This table gives the mean nearest-neighbour distance, band gap and ionisation energy of 16 films with (11-20) faces that contain oxygen. The figures were calculated, using PBEsol within VASP 6.6.1.

| crystal | crystal structure | film | mean nearest-neighbour distance (Å) | band gap (eV) | ionisation energy (eV) |
|---|---|---|---|---|---|
| SrCaO2(11-20) | P-6m2 | 8.5 Å | 2.3096 | 1.1 | 2.386 |
| LaLuO3(11-20) | P3m1 | 5.6 Å | 2.1641 | 2.5 | 3.954 |
| YScO3(11-20) | R3c | 5.5 Å | 2.0667 | 3.5 | 5.976 |
| MgZnO2(11-20) | R-3m | 4.5 Å | 2.0105 | 0.3 | 4.322 |
| MgO(11-20) | wurtzite | 13.2 Å | 1.9480 | 3.1 | 5.700 |
| HfZnO3(11-20) | R3c | 5.3 Å | 1.9453 | 2.7 | 6.580 |
| MgZn3O4(11-20) | P3m1 | 8.1 Å | 1.9218 | 1.6 | 5.864 |
| GaAgO2(11-20) | R-3m | 4.5 Å | 1.9159 | 0.9 | 5.341 |
| AlAgO2(11-20) | R-3m | 7.2 Å | 1.8888 | 1.5 | 5.150 |
| ScAlMgO4(11-20) | R3m | 6.5 Å | 1.8871 | 3.7 | 5.851 |
| AlInO3(11-20) | R3m | 6.5 Å | 1.8777 | 1.7 | 6.565 |
| ScZnAlO4(11-20) | R3m | 4.8 Å | 1.8699 | 2.9 | 5.778 |
| MgAlGaO4(11-20) | R3m | 6.3 Å | 1.8553 | 2.6 | 6.180 |
| AlGaCu2O4(11-20) | P-3m1 | 5.8 Å | 1.8291 | 1.0 | 4.880 |
| CsClO3(11-20) | R3m | 6.3 Å | 1.8117 | 5.4 | 6.421 |
| BaMgC2O6(11-20) | R-3m | 10.1 Å | 1.4987 | 3.8 | 6.591 |

The band gap and the ionisation energy tend to rise together: a larger band gap mostly goes with a higher ionisation energy. The trend does not hold for MgO(11-20) and AlInO3(11-20). Although the band gap of MgO(11-20) is larger (3.1 eV against 1.7 eV), its ionisation energy of 5.700 eV is lower than the 6.565 eV of AlInO3(11-20).